Values of defect formation energy and density of states near the Fermi level for point defects in crystals that contain tellurium

Each row holds one of 10 point defects in crystals that contain tellurium. The columns give defect formation energy and density of states near the Fermi level. The values come from calculations with PBEsol in Quantum ESPRESSO 7.5.

| crystal | crystal structure | defect | defect formation energy (eV) | DOS within 0.4 eV of the Fermi level (states/eV per atom) |
|---|---|---|---|---|
| GeSb2Te4 | R-3m | Te vacancy (next to 3 Sb and 3 Te), cell of 27 atoms | 0.73 | 0.516 |
| RhTe | NiAs type | Rh-on-Te antisite, cell of 32 atoms | 1.12 | 0.696 |
| Mn2ZnTe3 | P-3m1 | Zn vacancy, cell of 23 atoms | -0.26 | 0.557 |
| CdSnTe2 | R-3m | Sn interstitial, cell of 29 atoms | 1.70 | 0.267 |
| Ti5Te4 | I4/m | Ti-on-Te antisite, cell of 27 atoms | 4.39 | 0.895 |
| CaMn2Te3 | P-3m1 | Ca vacancy, cell of 23 atoms | 2.61 | 0.467 |
| TlCu2Te2 | I4/mmm | Tl-on-Te antisite, cell of 25 atoms | 1.02 | 0.389 |
| PtTeSe | P2_1/m | Se-on-Pt antisite, cell of 24 atoms | 1.33 | 0.345 |
| PdPtTe2 | P-3m1 | Te-on-Pt antisite, cell of 36 atoms | 1.87 | 0.506 |
| Nb5Te4 | I4/m | Te vacancy, cell of 26 atoms | 3.20 | 0.678 |

At 4.39 eV, the Ti-on-Te antisite in Ti5Te4 has the highest defect formation energy in the table. At the other end stands the Zn vacancy in Mn2ZnTe3, with -0.26 eV. No clear link between the defect formation energy and the density of states near the Fermi level appears in these data.

Each defect is neutral. Atoms added or removed are taken from or given to the pure elements.